# Table of formation energy and band gap for crystals that contain zinc

Below are 10 crystals that contain zinc with their formation energy and band gap. The values come from calculations with PBEsol, run in the unnamed plane-wave code.

<table>
<tr><th>crystal</th><th>formation energy (eV/atom)</th><th>band gap (eV)</th></tr>
<tr><td>Mg6ZnO7 (R-3m)</td><td>-2.568</td><td>3.48</td></tr>
<tr><td>Ta2ZnCdO7 (Imma)</td><td>-2.243</td><td>1.77</td></tr>
<tr><td>ZnIn2F4 (I4/mmm)</td><td>-1.847</td><td>2.40</td></tr>
<tr><td>Zn2GeO3 (P3m1)</td><td>-1.176</td><td>0.42</td></tr>
<tr><td>Zn4Cd3CuO8 (Cm)</td><td>-1.120</td><td>0.00</td></tr>
<tr><td>Zn2Cd4Te3Se3 (Cm)</td><td>-0.469</td><td>0.23</td></tr>
<tr><td>ZnPb3Te2Se2 (R3m)</td><td>-0.372</td><td>0.16</td></tr>
<tr><td>HfZn3 (Fm-3m)</td><td>-0.086</td><td>0.00</td></tr>
<tr><td>ZnInSb (P4/nmm)</td><td>0.052</td><td>0.00</td></tr>
<tr><td>ZnAlCu12Bi2 (P-6m2)</td><td>0.094</td><td>0.00</td></tr>
</table>

The formation energy and the band gap tend to move in opposite directions. A higher formation energy mostly goes with a smaller band gap. One exception is ZnPb3Te2Se2. It has a higher formation energy than Zn4Cd3CuO8 (-0.372 eV/atom against -1.120 eV/atom), but a larger band gap (0.16 eV against 0.00 eV).